# The density of states near the Fermi level, maximum atomic spin moment and Fermi velocity of crystals of space group P-3m1

Listed below are 8 crystals of space group P-3m1 together with their density of states near the Fermi level, maximum atomic spin moment and Fermi velocity, as calculated in VASP at the PBEsol level. Before these calculations, the structures were relaxed using PBE, which is not the method used for the values here.

\begin{tabular}{lrrr}
\hline
crystal & DOS within 0.2 eV of the Fermi level (states/eV per atom) & max. spin moment of an atom (μB) & mean Fermi velocity (×10⁵ m/s) \\
\hline
Fe2Ni & 1.269 & 2.6 & 2.6 \\
TiCrO2 & 0.812 & 3.5 & 1.8 \\
TiCrS2 & 0.788 & 3.1 & 2.9 \\
NbMnAs2 & 0.770 & 2.8 & 3.1 \\
CrNiTe2 & 0.720 & 3.0 & 3.7 \\
CrWN2 & 0.686 & 0.0 & 4.4 \\
TiCrTe2 & 0.649 & 3.6 & 2.5 \\
TiCrSe2 & 0.638 & 3.5 & 2.7 \\
\hline
\end{tabular}

As a general trend, a crystal with a larger maximum atomic spin moment tends to have a lower Fermi velocity. One case running against this is TiCrS2, whose maximum atomic spin moment (3.1 μB) exceeds that of Fe2Ni (2.6 μB) while its Fermi velocity (2.9 ×10⁵ m/s) is higher than that of Fe2Ni (2.6 ×10⁵ m/s).